This brief covers 13 point defects in crystals that contain tin. Their distance to the site's neighbours, density of states near the Fermi level and change in volume per atom were calculated with LDA, run in the unnamed code.

| crystal | crystal structure | defect | mean distance to neighbours (Å) | DOS within 0.4 eV of the Fermi level (states/eV per atom) | change in volume (%) |
|---|---|---|---|---|---|
| Si6SnC | P-42m | B-doped, cell of 32 atoms | 1.70 | 0.239 | -2.851 |
| SiSn | Cm | B-doped, cell of 32 atoms | 2.24 | 0.131 | -2.843 |
| Si3Ge3Sn2C2 | R3m | In-doped, cell of 30 atoms | 2.27 | 0.158 | -0.051 |
| Si5Sn | P-3m1 | 2.5% P | 2.37 | 0.133 | -0.238 |
| Ni4AgAuSn4 | Pm | 12.5% As | 2.37 | 0.381 | -1.616 |
| GeSn3 | P2/m | 4.17% Ga | 2.57 | 0.156 | -1.591 |
| SiGe2Sn | P3m1 | 25% As, +2% biaxial strain in the (0001) plane | 2.59 | 0.344 | -0.566 |
| GeSn | zinc blende | 6.25% In | 2.59 | 0.117 | -0.171 |
| Cu2AgSn | P2_1/m | 12.5% Fe | 2.70 | 0.412 | -0.492 |
| Si4GeSn3 | P-43m | Bi-doped, cell of 32 atoms | 2.71 | 0.133 | 2.513 |
| Si3Ge4Sn | P3m1 | Bi-doped, cell of 32 atoms | 2.75 | 0.166 | 2.067 |
| PtSn2 | fluorite | Sb-doped, cell of 24 atoms | 2.80 | 0.396 | 0.328 |
| Cu3Ag3Sn2 | Pmm2 | Cd-doped, −0.75% biaxial strain in the (100) plane, cell of 32 atoms | 2.83 | 0.259 | 0.361 |

Bi-doped Si4GeSn3 has the largest change in volume per atom (2.513 %), while B-doped Si6SnC has the smallest change in volume per atom (-2.851 %). The distance to the site's neighbours and the change in volume per atom broadly move together: crystals with a larger distance to the site's neighbours generally have a larger change in volume per atom. SiGe2Sn with 25% As and In-doped Si3Ge3Sn2C2 run against this: SiGe2Sn with 25% As has the larger distance to the site's neighbours (2.59 Å against 2.27 Å), yet its change in volume per atom is smaller, -0.566 % against -0.051 %. Sb-doped PtSn2 and Bi-doped Si4GeSn3 also run against the tendency. The distance to the site's neighbours of Sb-doped PtSn2 is larger (2.80 Å versus 2.71 Å), but its change in volume per atom is smaller than that of Bi-doped Si4GeSn3 (0.328 % versus 2.513 %). With distance to the site's neighbours values of 2.70 Å and 2.71 Å, Cu2AgSn with 12.5% Fe and Bi-doped Si4GeSn3 are nearly matched, while their change in volume per atom values of -0.492 % and 2.513 % are not. Averaged over the 6 crystals that contain germanium, the change in volume per atom is 0.367 %. The remaining crystals average -1.050 %.